Computed values for point defects in crystals that contain nitrogen: maximum gap near the Fermi level and maximum atomic spin moment

The table covers 7 point defects in crystals that contain nitrogen. Its columns give the maximum gap near the Fermi level and maximum atomic spin moment, as calculated with PBE+D3 in VASP 6.6.1. The crystal structures had been relaxed with PBEsol before these calculations.

| crystal | crystal structure | defect | max. gap near the Fermi level (eV) | max. spin moment of an atom (μB) |
|---|---|---|---|---|
| Si3N4 | I-43d | C-doped, cell of 28 atoms | 2.4 | 0.3 |
| Si3Ge3N8 | R3 | N vacancy (next to 3 Ge), cell of 27 atoms | 1.6 | 0.1 |
| BN | wurtzite | Hg-doped, cell of 36 atoms | 4.2 | 0.2 |
| Si2GeN4 | P2_1/m | C-doped, cell of 28 atoms | 2.6 | 0.4 |
| Ge3N4 | I-43d | N interstitial, cell of 29 atoms | 0.3 | 0.3 |
| Si5GeN8 | I-4 | Si vacancy (site 1 of 2), cell of 27 atoms | 3.0 | 0.5 |
| Al5GaN6 | P31m | 6.67% Cd | 3.0 | 0.1 |

Knowing the maximum atomic spin moment of a crystal in this table says little about its maximum gap near the Fermi level. The smallest maximum gap near the Fermi level is found for the N interstitial in Ge3N4, with 0.3 eV. The largest is found for Hg-doped BN, with 4.2 eV. The table holds 4 crystals that contain germanium. The mean maximum gap near the Fermi level is 1.9 eV for these and 3.2 eV for the rest.